# Table of minimum direct gap, effective electron mass and effective hole mass: crystals that contain oxygen

This table holds calculated minimum direct gap, effective electron mass and effective hole mass for 7 crystals that contain oxygen. The method is SCAN, and the program is VASP 6.6.1. Structures were relaxed beforehand with r2SCAN.

```
crystal,structure,minimum direct gap (eV),electron mass (mₑ),hole mass (mₑ)
HgSnH2O4,Pmc2_1,0.5,0.2,2.3
SiGeO4,P-3m1,4.7,0.5,1.9
HfSi2GeO8,Pmmm,2.2,0.5,1.7
Sr3Hf2SnO9,P4/mmm,4.0,0.4,1.3
LaZrNO2,I2_12_12_1,2.9,0.7,1.3
LaYSc2O6,P4/mmm,3.0,0.6,0.7
Sc3Ti2N3O4,I-4m2,0.8,0.8,0.4
```

Sorting by effective electron mass leaves the minimum direct gap without a clear pattern. The minimum direct gap is largest for SiGeO4, at 4.7 eV, and smallest for HgSnH2O4, at 0.5 eV.